Density of states near the Fermi level, lattice parameter b, Drude plasma energy and lattice parameter c of crystals of space group Fmmm that contain silicon

I run r2SCAN calculations in the unnamed plane-wave code for 8 crystals of space group Fmmm that contain silicon, and the table shows the resulting density of states near the Fermi level, lattice parameter b, Drude plasma energy and lattice parameter c.

```
crystal  DOS within 0.2 eV of the Fermi level (states/eV per atom)  b (Å)  Drude plasma energy (eV)   c (Å)
TiMoSi                                                       0.788   8.29                      3.58  8.5960
ZrMoSi                                                       0.675   8.39                      3.59  9.0760
NbMoSi                                                       0.796   8.43                      4.13  8.6322
HfMoSi                                                       0.666   8.44                      3.73  8.9793
TaMoSi                                                       0.752   8.46                      3.90  8.6059
TaNbSi                                                       0.560   8.74                      3.21  8.7476
HfTaSi                                                       0.520   8.79                      4.03  9.0788
ZrTaSi                                                       0.512   8.79                      4.02  9.1608
```

On the whole, the lattice parameter b falls as the density of states near the Fermi level rises: where the density of states near the Fermi level is higher, the lattice parameter b tends to be smaller. Compare NbMoSi with TiMoSi. The density of states near the Fermi level is 0.796 states/eV per atom for NbMoSi and 0.788 states/eV per atom for TiMoSi. The lattice parameter b is 8.43 Å and 8.29 Å. So NbMoSi has the higher density of states near the Fermi level and yet the larger lattice parameter b. The crystals that contain molybdenum (5 of them) have a mean lattice parameter b of 8.40 Å, the others one of 8.77 Å. With one element going down a group (TiMoSi 8.29 Å, ZrMoSi 8.39 Å, HfMoSi 8.44 Å), the lattice parameter b rises step by step.